Listed below are 9 point defects in crystals that contain silicon with their maximum shift of a host atom, defect formation energy and outward shift of the neighbours. All values were computed with MACE-MPA-0 using MACE.

```
crystal     crystal structure                                             defect  max. shift of a host atom (Å)  defect formation energy (eV)  mean outward shift of neighbours (Å)
SiC                    P6_3mc         Si vacancy (site 2 of 3), cell of 47 atoms                          0.216                           6.2                                   0.2
Ti2NiRuSi2               R-3m                Si-on-Ni antisite, cell of 24 atoms                          0.117                           1.2                                   0.1
NiPdSi2                Pmn2_1                Si-on-Ni antisite, cell of 32 atoms                          0.241                           2.2                                   0.1
Si5Ge2                   Imm2  Si-on-Ge antisite (site 3 of 4), cell of 28 atoms                          0.034                           0.0                                   0.0
Si5Ge3                   Pmm2  Si-on-Ge antisite (site 2 of 3), cell of 32 atoms                          0.045                           0.0                                   0.0
TiSiC2                   P3m1          C vacancy (site 2 of 6), cell of 35 atoms                          0.120                           0.8                                  −0.1
Al2SiO5                   P-1         O vacancy (site 3 of 10), cell of 31 atoms                          0.227                           6.3                                  −0.2
Mg4SiGeO8                P3m1          O vacancy (site 4 of 4), cell of 27 atoms                          0.306                           4.5                                  −0.3
Si2Ge                   I-4m2        Si vacancy (next to 4 Ge), cell of 29 atoms                          0.315                           1.9                                  −0.3
```

The maximum shift of a host atom and the defect formation energy broadly increase together across the table. An exception is the Si vacancy in Si2Ge. With a larger maximum shift of a host atom than the Si vacancy in SiC (0.315 Å and 0.216 Å), it has the lower defect formation energy (1.9 eV and 6.2 eV). Likewise, the maximum shift of a host atom of the O vacancy in Mg4SiGeO8 is larger than that of the O vacancy in Al2SiO5 (0.306 Å against 0.227 Å), but its defect formation energy, at 4.5 eV, is lower than that of the O vacancy in Al2SiO5 (6.3 eV). All defects are taken as neutral, and their energies are for atoms exchanged with the pure elements.